Calculated volume per atom and elastic constant C33 of crystals that contain lithium

For 8 crystals that contain lithium, volume per atom and elastic constant C33 were calculated with PBE in CP2K and are tabulated below.

```
crystal	volume per atom (Å³)	C33 (GPa)
LiPbP (P4_2/mmc)	26.7	50
SrLi2Si2 (I4/mmm)	21.2	54
Li2AlPb (P4/mmm)	19.7	57
Li3P (P6/mmm)	19.7	83
LiScS2 (R-3m)	18.1	88
LiAg3O2 (R-3m)	17.0	81
Li2PtC2 (P-3m1)	13.8	615
LiNbO3 (R3c)	11.0	199
```

Of all entries, LiPbP has the largest volume per atom, at 26.7 Å³, and LiNbO3 the smallest, at 11.0 Å³. A higher elastic constant C33 mostly goes with a smaller volume per atom. One case against the tendency is Li3P versus LiAg3O2: elastic constant C33 83 GPa against 81 GPa, but volume per atom 19.7 Å³ against 17.0 Å³, so the volume per atom of Li3P is larger.